**Results for crystals with the rock-salt structure: density of states near the Fermi level, Young's modulus and lattice parameter a**

Using the unnamed code at the HSE06 level, we calculated the density of states near the Fermi level, Young's modulus and lattice parameter a of 6 crystals with the rock-salt structure. The table summarizes the results. Mean atomic masses follow from the composition and are not outputs of the calculations.

```
crystal  DOS within 0.2 eV of the Fermi level (states/eV per atom)  mean atomic mass (u)  Young's modulus (GPa)  a (Å)
YS                                                            0.41                    60                    116   5.50
TaAs                                                          0.66                   128                    164   5.22
HfN                                                           0.26                    96                    430   4.52
CeS                                                           0.63                    86                    137   5.59
TaN                                                           0.32                    97                    353   4.38
LaS                                                           0.47                    85                    110   5.86
```

With 430 GPa, HfN shows the highest Young's modulus. LaS shows the lowest, with 110 GPa. In most cases, the lattice parameter a is smaller where the Young's modulus is higher. The trend does not hold for HfN and TaN. Although the Young's modulus of HfN is higher (430 GPa versus 353 GPa), its lattice parameter a, 4.52 Å, is larger than that of TaN, 4.38 Å. The 3 crystals that contain sulfur have a mean Young's modulus of 121 GPa, the others one of 316 GPa.